Boron-doped crystals: change in volume per atom, distance to the site's neighbours and maximum gap near the Fermi level

The table below lists change in volume per atom, distance to the site's neighbours and maximum gap near the Fermi level for 18 boron-doped crystals, calculated with PBE in VASP 6.6.1.

```
crystal    crystal structure                     defect  change in volume (%)  mean distance to neighbours (Å)  max. gap near the Fermi level (eV)
Si2GeN4                I-42d  B-doped, cell of 28 atoms                 −3.93                           1.6231                               2.987
GaAlN2                    Cm  B-doped, cell of 32 atoms                 −3.55                           1.6930                               2.914
TiSi4C5                  R3m  B-doped, cell of 40 atoms                  1.14                           1.9872                               0.483
Li2Si2O5                Ccc2  B-doped, cell of 36 atoms                 −2.48                           1.4815                               4.896
SiC4                     R3m  B-doped, cell of 40 atoms                  0.62                           1.8447                               0.211
Si5SnC6                   Cm  B-doped, cell of 24 atoms                  1.65                           1.9999                               1.804
MgSiO3                  Imm2  B-doped, cell of 30 atoms                 −0.96                           1.8359                               4.175
SiGe             zinc blende  B-doped, cell of 32 atoms                 −2.71                           2.1430                               0.554
Zr3Si3N8                  R3  B-doped, cell of 28 atoms                 −1.22                           1.7278                               1.893
BaHgGeSe4               Ama2  B-doped, cell of 28 atoms                 −1.96                           2.0765                               1.059
Si                   diamond  B-doped, cell of 32 atoms                 −2.93                           2.0728                               0.546
SiGeO4                  P2_1  B-doped, cell of 24 atoms                 −5.65                           1.4657                               3.652
Si3GeO8                  P-4  B-doped, cell of 24 atoms                 −5.26                           1.4714                               4.269
ZnBeO2                  P3m1  B-doped, cell of 36 atoms                  0.37                           1.5467                               1.922
Al2GaN3                 P3m1  B-doped, cell of 48 atoms                 −2.45                           1.6812                               2.950
C                    diamond  B-doped, cell of 54 atoms                  0.58                           1.5892                               3.883
Si2GeO6                   C2  B-doped, cell of 36 atoms                 −3.38                           1.4765                               4.176
GaAlP2                 P-4m2  B-doped, cell of 24 atoms                 −4.35                           2.0615                               1.410
```

At the top of the maximum gap near the Fermi level range is B-doped Li2Si2O5 with 4.896 eV. At the bottom is B-doped SiC4 with 0.211 eV. In most pairs of crystals, the one with the larger distance to the site's neighbours has the smaller maximum gap near the Fermi level. An exception: B-doped MgSiO3 has a distance to the site's neighbours of 1.8359 Å against 1.5467 Å for B-doped ZnBeO2, so the larger value, but a maximum gap near the Fermi level of 4.175 eV against 1.922 eV, which is larger. Mean maximum gap near the Fermi level is 3.848 eV for the 6 crystals that contain oxygen and 1.725 eV for the rest.